## Point defects in crystals that contain phosphorus: maximum gap near the Fermi level and maximum atomic spin moment

Calculations with PBE in GPAW gave the maximum gap near the Fermi level and maximum atomic spin moment of 14 point defects in crystals that contain phosphorus, which are listed here. Prior to these calculations, the structures were relaxed with PBEsol.

| crystal | crystal structure | defect | max. gap near the Fermi level (eV) | max. spin moment of an atom (μB) |
|---|---|---|---|---|
| Li3PO4 | P-43n | Pb-doped, cell of 32 atoms | 3.188 | 0.255 |
| CaTi4P6O24 | R-3 | Ti interstitial, cell of 36 atoms | 2.779 | 1.318 |
| PH4F | P6_3mc | F vacancy, cell of 35 atoms | 2.629 | 0.166 |
| Al3Ga3P2N4 | Cm | C-doped, cell of 36 atoms | 2.184 | 0.134 |
| GaInP2 | R3m | Ti-doped, cell of 28 atoms | 1.143 | 0.561 |
| Al5As3P2 | Cm | Al vacancy (site 2 of 5), cell of 29 atoms | 1.120 | 0.140 |
| Al6As5P | P3m1 | Al vacancy (site 6 of 6), cell of 47 atoms | 0.910 | 0.182 |
| Al3AsP2 | P3m1 | Ti-doped, cell of 24 atoms | 0.846 | 0.629 |
| Al2AsP | R3m | P vacancy, −1% biaxial strain in the (0001) plane, cell of 27 atoms | 0.843 | 0.055 |
| TiP2S6 | Fdd2 | Ti interstitial, cell of 37 atoms | 0.841 | 1.012 |
| AlGa7P8 | P3m1 | Al-on-P antisite (site 1 of 8), cell of 48 atoms | 0.514 | 0.000 |
| GaAlP2 | R3m | Sn-doped, +4.5% biaxial strain in the (0001) plane, cell of 28 atoms | 0.369 | 0.114 |
| Li2FeP2S6 | P312 | 16.7% Te | 0.271 | 3.162 |
| Al4As3P | P-43m | As interstitial, cell of 65 atoms | 0.206 | 0.227 |

Sorting by the maximum atomic spin moment does not bring the maximum gap near the Fermi level into any recognizable order. The maximum atomic spin moment ranges from 0.000 μB for the Al-on-P antisite in AlGa7P8 to 3.162 μB for Li2FeP2S6 with 16.7% Te.